## Crystals that contain gallium compared by volume per atom and formation energy

Each row of the table belongs to one of 19 crystals that contain gallium and shows its volume per atom and formation energy, as SIESTA calculates them with PBEsol.

<table>
<tr><th>crystal</th><th>structure</th><th>volume per atom (Å³)</th><th>formation energy (eV/atom)</th></tr>
<tr><td>Ga13Fe</td><td>C2/m</td><td>17.2</td><td>0.028</td></tr>
<tr><td>AlGa3Sb3N</td><td>Pmm2</td><td>23.3</td><td>-0.058</td></tr>
<tr><td>MnGa6</td><td>Cmcm</td><td>15.5</td><td>-0.058</td></tr>
<tr><td>GaInSb2</td><td>R3m</td><td>32.1</td><td>-0.083</td></tr>
<tr><td>GaMo2C</td><td>P6_3/mmc</td><td>13.1</td><td>-0.202</td></tr>
<tr><td>AlGaSbAs</td><td>Cm</td><td>26.1</td><td>-0.219</td></tr>
<tr><td>GaCu2BSe4</td><td>I-4</td><td>19.6</td><td>-0.244</td></tr>
<tr><td>GaCo4Ge3</td><td>R3</td><td>12.1</td><td>-0.264</td></tr>
<tr><td>GaIn3Te4</td><td>I-42m</td><td>29.7</td><td>-0.287</td></tr>
<tr><td>GaAgSO</td><td>P3m1</td><td>16.5</td><td>-0.577</td></tr>
<tr><td>AlGa4InN6</td><td>P3m1</td><td>12.0</td><td>-0.745</td></tr>
<tr><td>NaGaS2</td><td>I4/mcm</td><td>19.5</td><td>-1.074</td></tr>
<tr><td>ScAl2GaN4</td><td>P4mm</td><td>9.5</td><td>-1.376</td></tr>
<tr><td>GaInO3</td><td>Cm</td><td>12.0</td><td>-1.687</td></tr>
<tr><td>MgZnGa4O8</td><td>F-43m</td><td>10.6</td><td>-2.063</td></tr>
<tr><td>VGaO4</td><td>Cmmm</td><td>10.0</td><td>-2.141</td></tr>
<tr><td>Li4AlGa3O8</td><td>C2</td><td>11.2</td><td>-2.239</td></tr>
<tr><td>Li2AlGaO4</td><td>C222_1</td><td>11.0</td><td>-2.408</td></tr>
<tr><td>ScGaO3</td><td>I4/mcm</td><td>10.3</td><td>-2.533</td></tr>
</table>

In most cases, a crystal with a higher formation energy also shows a larger volume per atom. The tendency does not hold for MnGa6 and GaIn3Te4. Although MnGa6 has a higher formation energy (-0.058 eV/atom against -0.287 eV/atom), its volume per atom is smaller than that of GaIn3Te4 (15.5 Å³ against 29.7 Å³). The lowest formation energy belongs to ScGaO3 (-2.533 eV/atom), the highest formation energy to Ga13Fe (0.028 eV/atom).